**Bulk modulus, shear modulus and density: values for crystals that contain molybdenum**

The following entries cover 11 crystals that contain molybdenum. Their bulk modulus, shear modulus and density are calculated values, obtained with r2SCAN+rVV10 in VASP.

| crystal | bulk modulus (GPa) | shear modulus (GPa) | density (g/cm³) |
|---|---|---|---|
| TiMoN2 (Imm2) | 341.97 | 252 | 7.3 |
| Ru3Mo (Cu3Au type) | 326.73 | 175 | 11.9 |
| MoB2 (P6/mmm) | 316.85 | 168 | 7.5 |
| AlRu2Mo (Heusler) | 268.28 | 100 | 9.6 |
| Ba2NiMoO6 (Fm-3m) | 150.98 | 80 | 6.8 |
| MoS2 (P6_3/mmc) | 58.77 | 40 | 4.9 |
| MoSeS (P-3m1) | 51.28 | 30 | 5.9 |
| MoTeS (R3m) | 51.14 | 33 | 6.6 |
| WMoTe2S2 (P-6m2) | 49.68 | 33 | 7.7 |
| WMoTe4 (P-6m2) | 40.15 | 31 | 8.5 |
| W3MoTe8 (P-6m2) | 40.08 | 32 | 8.9 |

Crystals with a higher bulk modulus tend to have a higher shear modulus as well, although the relation is not strict. Compared with WMoTe2S2, MoSeS has the higher bulk modulus (51.28 GPa against 49.68 GPa) and yet the lower shear modulus (30 GPa against 33 GPa).